**Films with (001) faces that contain iodine: band gap and mean nearest-neighbour distance**

For 11 films with (001) faces that contain iodine we calculated the band gap and mean nearest-neighbour distance with PBE in VASP, and the results are gathered in the table below.

```
crystal            crystal structure                     film  band gap (eV)  mean nearest-neighbour distance (Å)
Cs2KI3(001)                        –  11 Å, Cs at the surface            3.8                                3.598
Rb2KI3(001)                        –  11 Å, Rb at the surface            3.9                                3.594
TlI(001)                   rock salt                    3.6 Å            2.7                                3.568
KI(001)                    rock salt                   14.4 Å            3.9                                3.565
KNa2I3(001)                        –  11 Å, Na at the surface            3.3                                3.328
SrLaI4(001)                     C2/c                   12.4 Å            0.2                                3.279
Sr3La3Se2I10(001)                  –   9 Å, Se at the surface            0.0                                3.154
Sr3La3S2I10(001)                   –    9 Å, S at the surface            0.0                                3.106
Hg2As3I(001)                    C2/c                    4.2 Å            1.3                                2.605
Zn2As3I(001)                    C2/c                   15.4 Å            0.0                                2.519
KIO4(001)                     I4_1/a                   13.0 Å            2.4                                1.978
```

The largest mean nearest-neighbour distance in the table belongs to Cs2KI3(001) (3.598 Å), and the smallest to KIO4(001) (1.978 Å). Sorting the table by mean nearest-neighbour distance shows the band gap mostly rising with it, so crystals with a larger mean nearest-neighbour distance usually have a larger band gap. Sr3La3Se2I10(001) and KIO4(001) break the pattern: Sr3La3Se2I10(001) has the larger mean nearest-neighbour distance of the two (3.154 Å versus 1.978 Å), and still its band gap (0.0 eV) is smaller than that of KIO4(001) (2.4 eV).